### Films that contain indium: work function and density of states near the Fermi level

Each row gives one of 9 films that contain indium, with the work function and density of states near the Fermi level calculated with r2SCAN in VASP. The crystal structures were relaxed with PBEsol beforehand.

| crystal | crystal structure | film | work function (eV) | DOS within 0.2 eV of the Fermi level (states/eV per atom) |
|---|---|---|---|---|
| InC(0001) | P6_3/mmc | 5.0 Å | 4.46 | 0.63 |
| In6Sn(110) | C2/m | 9.7 Å | 3.96 | 0.39 |
| K5In2Hg8(110) | – | 11 Å, In at the surface | 3.14 | 0.54 |
| Li3In2(10-11) | R-3m | 11.7 Å | 3.41 | 0.29 |
| InNi2Sb(100) | Pmn2_1 | 5.8 Å | 4.61 | 0.60 |
| MgInCd(010) | – | 9 Å, Cd at the surface | 3.80 | 0.56 |
| InNiAuSn(11-20) | P3m1 | 8.3 Å | 4.45 | 0.54 |
| In2Bi(11-20) | P-6m2 | 8.1 Å | 3.70 | 0.47 |
| Sc9In7Tl2Te18(10-10) | – | 11 Å, Tl at the surface | 3.62 | 0.30 |

Crystals with a larger work function tend to have a higher density of states near the Fermi level, though not in every case. One exception is In6Sn(110). It has a larger work function than K5In2Hg8(110), 3.96 eV against 3.14 eV, but a lower density of states near the Fermi level, 0.39 states/eV per atom against 0.54 states/eV per atom. At 0.63 states/eV per atom, the density of states near the Fermi level of InC(0001) is the highest in the table. That of Li3In2(10-11), at 0.29 states/eV per atom, is the lowest.